### Mean nearest-neighbour distance and surface energy in a set of films that contain molybdenum

What follows is a table of mean nearest-neighbour distance and surface energy for 13 films that contain molybdenum, computed with SevenNet-l3i5 in SevenNet 0.13.0.

```
crystal,crystal structure,film,mean nearest-neighbour distance (Å),surface energy (J/m²)
HfMoN2(11-20),P-6m2,4.5 Å,2.049,1.624
W2MoSi4Ge2(010),Imm2,9.8 Å,2.523,2.068
MgMnMo2N4(11-20),P-3m1,5.7 Å,1.958,1.869
CrMo3N4(11-20),P-6m2,7.0 Å,2.047,1.974
NiMo(110),P4/mmm,9.2 Å,2.578,2.173
NbMoB4(11-20),P6/mmm,6.2 Å,1.968,1.646
WMo2(110),I4/mmm,4.4 Å,2.657,2.523
W4Mo(010),Fmmm,6.7 Å,2.664,3.019
TaMo4(010),Fmmm,8.9 Å,2.683,2.418
TiMoSi2(100),Pmn2_1,3.9 Å,2.512,1.716
Ta2Mo2CN(100),I-4m2,6.5 Å,2.094,1.927
MoP(11-20),WC type,8.1 Å,2.409,1.722
Ta3Mo3N4(110),P4mm,6.4 Å,2.075,1.878
```

TaMo4(010) has the largest mean nearest-neighbour distance here (2.683 Å), and MgMnMo2N4(11-20) the smallest (1.958 Å). There is a tendency for mean nearest-neighbour distance and surface energy to rise together: where the mean nearest-neighbour distance is larger, the surface energy is usually higher too. Against the tendency, TiMoSi2(100) and CrMo3N4(11-20) stand the other way round in surface energy: TiMoSi2(100) has the larger mean nearest-neighbour distance (2.512 Å vs. 2.047 Å), but a surface energy of 1.716 J/m², which is lower than 1.974 J/m². The same thing happens with HfMoN2(11-20) and MgMnMo2N4(11-20). Although HfMoN2(11-20) has a larger mean nearest-neighbour distance (2.049 Å vs. 1.958 Å), its surface energy is lower, with 1.624 J/m² for HfMoN2(11-20) against 1.869 J/m² for MgMnMo2N4(11-20).